This section reports density and mean nearest-neighbour distance of 13 crystals that contain tungsten, computed with PBE+D3(BJ) in GPAW. Mean atomic masses in the table are derived from the formulae, not from the calculations.

```
crystal,density (g/cm³),mean atomic mass (u),mean nearest-neighbour distance (Å)
WMoC2O2 (Cm),8.57,56.0,1.6258
VW3SeS7 (P3m1),7.16,75.5,2.4013
PtWS4 (P2/m),7.70,84.5,2.4019
ReWSeS3 (P3m1),8.55,90.9,2.4212
TiNbW2S8 (P3m1),5.92,63.7,2.4230
WMoSe2S2 (P3m1),7.52,83.6,2.4675
NbWTeS3 (Pmm2),7.07,83.4,2.4763
VWTe2S2 (P3m1),7.62,92.4,2.4885
HfWMo2Se8 (Pmm2),7.97,98.8,2.5521
TiWTe2S2 (P-6m2),7.45,91.8,2.5990
VW3Te6Se2 (Pm),9.16,127.2,2.6272
W2Mo2Te5Se3 (Pm),8.75,119.5,2.6553
ZrWTe2Se2 (P3m1),7.98,114.7,2.6757
```

- The mean nearest-neighbour distance ranges from 1.6258 Å for WMoC2O2 to 2.6757 Å for ZrWTe2Se2.
- In general, the mean nearest-neighbour distance is larger where the mean atomic mass is higher. The relation is a tendency, not a rule.
- ReWSeS3 and NbWTeS3 do not follow this tendency. ReWSeS3 has the higher mean atomic mass (90.9 u against 83.4 u), but its mean nearest-neighbour distance (2.4212 Å) is smaller than that of NbWTeS3 (2.4763 Å).
- One more exception is given by PtWS4 and TiNbW2S8. Although the mean atomic mass of PtWS4 is higher (84.5 u compared with 63.7 u), the mean nearest-neighbour distance of PtWS4 is smaller (2.4019 Å compared with 2.4230 Å).

Whether each of these crystals can be synthesised is not shown by calculations of this kind, and some are known only on paper.